### Degree of spin polarisation near the Fermi level, net spin moment per atom and Fermi velocity of crystals of two elements

For 10 crystals of two elements I calculated the degree of spin polarisation near the Fermi level, net spin moment per atom and Fermi velocity with PBEsol, using Quantum ESPRESSO. The results are in the table below.

```
crystal             degree of spin polarisation (%)  net moment per atom (μB)  mean Fermi velocity (×10⁵ m/s)
Fe3N (P-6m2)                                  37.00                     0.691                           2.152
Co3Mo (Cu3Au type)                             2.80                     0.121                           2.423
CrNi3 (I4/mmm)                                37.96                     0.289                           2.460
Ni2Pd (I4/mmm)                                77.79                     0.568                           2.632
MnB (Cmcm)                                    15.31                     0.834                           2.753
TiHg (P4/nmm)                                 17.18                     0.135                           2.854
Co2Ni (I4/mmm)                                72.85                     1.324                           3.130
Co3Pd (Cu3Au type)                            73.65                     1.411                           3.248
CrFe2 (P-3m1)                                 18.57                     1.235                           3.373
FeNi2 (I4/mmm)                                56.31                     1.275                           3.663
```

On the whole, net spin moment per atom rises with Fermi velocity in this table, with some exceptions. One case against the trend: for TiHg the Fermi velocity is 2.854 ×10⁵ m/s and the net spin moment per atom is 0.135 μB, for Fe3N the Fermi velocity is 2.152 ×10⁵ m/s and the net spin moment per atom is 0.691 μB. The higher Fermi velocity here comes with the smaller net spin moment per atom. The highest Fermi velocity in the table belongs to FeNi2 (3.663 ×10⁵ m/s), the lowest to Fe3N (2.152 ×10⁵ m/s).